For this exercise I calculated the work function and density of states near the Fermi level of 7 films that contain platinum with HSE06, running the unnamed code, and collected the results in the table below. All calculations start from structures relaxed with another method, r2SCAN.

```
crystal,crystal structure,film,work function (eV),DOS within 0.2 eV of the Fermi level (states/eV per atom)
Al2Pt(311),antifluorite,14.2 Å,4.35,0.365
Sc4GaPt3(11-20),R-3m,11.6 Å,3.78,0.447
CoPt3(111),Cu3Au type,11.1 Å,5.25,0.556
NbPt8(001),I4/mmm,3.9 Å,5.43,0.570
InPt3(111),Cu3Au type,9.2 Å,4.88,0.583
Pt5Rh(110),P4/mmm,5.8 Å,5.69,0.956
Pt3Ru2(10-11),R-3m,4.7 Å,5.26,0.980
```

The work function ranges from 3.78 eV for Sc4GaPt3(11-20) up to 5.69 eV for Pt5Rh(110). I see a tendency for density of states near the Fermi level and work function to go up together, with some exceptions. Compare Sc4GaPt3(11-20) with Al2Pt(311): with density of states near the Fermi level values of 0.447 states/eV per atom and 0.365 states/eV per atom, the density of states near the Fermi level of Sc4GaPt3(11-20) is higher. Its work function, however, is smaller, at 3.78 eV against 4.35 eV.